Below, the distance to the site's neighbours and maximum gap near the Fermi level are listed for 11 point defects in crystals that contain sulfur. These values were obtained from calculations with PBE in GPAW.

```json
[
  {"crystal": "Rb2MnS2", "crystal structure": "Ibam", "defect": "12.5% Ba", "mean distance to neighbours (Å)": 3.47, "max. gap near the Fermi level (eV)": 0.926},
  {"crystal": "SnS2", "crystal structure": "–", "defect": "Cl-doped, sheet, cell of 36 atoms", "mean distance to neighbours (Å)": 2.80, "max. gap near the Fermi level (eV)": 1.481},
  {"crystal": "W3Se2S4", "crystal structure": "–", "defect": "25% Sb, sheet", "mean distance to neighbours (Å)": 2.80, "max. gap near the Fermi level (eV)": 1.557},
  {"crystal": "Zn3CdSe2S2", "crystal structure": "P3m1", "defect": "16.7% Al", "mean distance to neighbours (Å)": 2.39, "max. gap near the Fermi level (eV)": 0.201},
  {"crystal": "ZnS", "crystal structure": "P6_3mc", "defect": "6.25% Ga", "mean distance to neighbours (Å)": 2.46, "max. gap near the Fermi level (eV)": 1.611},
  {"crystal": "Hf3Se2S4", "crystal structure": "–", "defect": "Br-doped, sheet, cell of 27 atoms", "mean distance to neighbours (Å)": 2.84, "max. gap near the Fermi level (eV)": 1.016},
  {"crystal": "GaS", "crystal structure": "–", "defect": "12.5% As, sheet", "mean distance to neighbours (Å)": 2.40, "max. gap near the Fermi level (eV)": 1.477},
  {"crystal": "CdPb3S4", "crystal structure": "Pmmm", "defect": "8.33% Sb", "mean distance to neighbours (Å)": 2.85, "max. gap near the Fermi level (eV)": 0.259},
  {"crystal": "MoSeS", "crystal structure": "–", "defect": "12.5% P, sheet", "mean distance to neighbours (Å)": 2.40, "max. gap near the Fermi level (eV)": 1.213},
  {"crystal": "GaTlSeS", "crystal structure": "–", "defect": "25% Cd, sheet", "mean distance to neighbours (Å)": 2.64, "max. gap near the Fermi level (eV)": 0.605},
  {"crystal": "ZrSnS4", "crystal structure": "–", "defect": "16.7% Ga, sheet", "mean distance to neighbours (Å)": 2.61, "max. gap near the Fermi level (eV)": 0.454}
]
```

No clear tendency is found when the distance to the site's neighbours is compared with the maximum gap near the Fermi level in this set. The maximum gap near the Fermi level ranges from 0.201 eV for Zn3CdSe2S2 with 16.7% Al to 1.611 eV for ZnS with 6.25% Ga.